# Calculated effective electron mass and band gap of crystals that contain cadmium

Using CP2K 2026.2 with PBE, we calculated the effective electron mass and band gap of 14 crystals that contain cadmium. The table summarizes the values. The crystal structures had been relaxed with LDA before these calculations were run. The mean atomic mass is taken from the formula of each crystal and was not calculated.

```
crystal       structure  electron mass (mₑ)  band gap (eV)  mean atomic mass (u)
MgZnCdHg3Te6         P1               0.035          0.323                   131
In2Cd3GeO8           Cm               0.153          0.384                    55
MgZn2CdO4          P4mm               0.210          0.390                    41
CdHg5Te6             C2               0.276          0.392                   157
Zn5CdTe6           C222               0.065          0.545                   100
CdSnO3             C2/m               0.139          0.553                    56
MgCdSn2O4          P4mm               0.456          0.574                    55
MgCdGe2O4          P4mm               0.795          0.586                    43
Cd8Se7S              Pm               0.076          0.763                    93
Mg2CdHg2S5        I-4m2               0.139          0.999                    72
Zn3Cd2Se2S3         R3m               0.130          1.223                    68
Sc2CdS4            Ama2               1.182          1.815                    47
MgZn3CdS5           R3m               0.182          1.822                    49
Sc2CdS4              P1               1.983          2.177                    47
```

The mean atomic mass and the effective electron mass mostly move in opposite directions. A crystal with a higher mean atomic mass usually has a smaller effective electron mass. One exception: CdHg5Te6 has a higher mean atomic mass than Zn3Cd2Se2S3 (157 u against 68 u), while the effective electron mass of CdHg5Te6 is larger (0.276 mₑ against 0.130 mₑ). The largest effective electron mass in the table belongs to Sc2CdS4 (P1) (1.983 mₑ), and the smallest belongs to MgZnCdHg3Te6 (0.035 mₑ).